# Calculated mean nearest-neighbour distance and density of crystals of space group I4/mmm that contain oxygen

These are calculated values, not measured ones: mean nearest-neighbour distance and density for 8 crystals of space group I4/mmm that contain oxygen, computed with PBE+D3(BJ) using Quantum ESPRESSO 7.5. Unlike the other columns, the mean atomic mass comes from the formula, not from the calculations.

| crystal | mean nearest-neighbour distance (Å) | density (g/cm³) | mean atomic mass (u) |
|---|---|---|---|
| CaO2 | 1.820 | 3.283 | 24 |
| Sr2CuBr2O2 | 2.474 | 5.286 | 62 |
| Bi2SeO2 | 2.514 | 9.538 | 106 |
| Sr2CdCu2Bi2O8 | 2.156 | 7.433 | 64 |
| Sr2MgCu2Bi2O8 | 2.142 | 7.009 | 58 |
| SrO2 | 1.873 | 4.720 | 40 |
| Sr2CuI2O2 | 2.559 | 5.509 | 75 |
| BaO2 | 1.898 | 5.581 | 56 |

There is a tendency for the mean nearest-neighbour distance to be larger where the mean atomic mass is higher. Bi2SeO2 has a higher mean atomic mass than Sr2CuI2O2 (106 u vs. 75 u), yet the mean nearest-neighbour distance of Bi2SeO2 is smaller: 2.514 Å vs. 2.559 Å. Sr2CuI2O2 has the largest mean nearest-neighbour distance in the table at 2.559 Å, and CaO2 the smallest mean nearest-neighbour distance at 1.820 Å. Replacing one element by the next one down its group increases the mean nearest-neighbour distance at each step: CaO2 1.820 Å, SrO2 1.873 Å, BaO2 1.898 Å.